Table of minimum direct gaps for crystals that contain silicon

The following table covers 14 crystals that contain silicon and gives their minimum direct gaps as calculated with LDA in GPAW 26.7.0 with local orbitals. These calculations use structures previously relaxed with r2SCAN. Unlike the other columns, the mean atomic mass follows from the formula rather than from the calculations.

```
crystal     structure  mean atomic mass (u)  minimum direct gap (eV)
Si5Ge7             Pm                  54.1                     0.56
Si4GeSn          P3m1                  50.6                     0.29
CdSiP2          I-42d                  50.6                     1.32
MgBeSi2As4        I-4                  48.6                     1.16
Si7Sn           P-4m2                  39.4                     0.35
Si3Ge          Pmc2_1                  39.2                     0.43
WSi2GeO8         P3m1                  36.7                     2.50
HfSi2GeO8        P3m1                  36.3                     4.29
Si7Ge           P-4m2                  33.7                     0.65
Si7Ge            P3m1                  33.7                     0.83
ZrSi2GeO8        P3m1                  29.0                     4.25
ScNbSi2O8       I-4m2                  26.8                     2.86
TiSi2GeO8        P3m1                  25.4                     4.41
Mg2SiGeO6          Cc                  24.5                     3.46
```

A larger minimum direct gap usually goes with a lower mean atomic mass in this set. CdSiP2 and Si3Ge go the other way. CdSiP2 has the larger minimum direct gap, 1.32 eV against 0.43 eV, and still its mean atomic mass is higher, 50.6 u against 39.2 u. Replacing one element by the next in its group gives no consistent change in minimum direct gap: TiSi2GeO8 4.41 eV, ZrSi2GeO8 4.25 eV, HfSi2GeO8 4.29 eV. The mean minimum direct gap is 3.63 eV over the 6 crystals that contain oxygen and 0.70 eV over the others. TiSi2GeO8 has the largest minimum direct gap in the table, at 4.41 eV, and Si4GeSn the smallest, at 0.29 eV.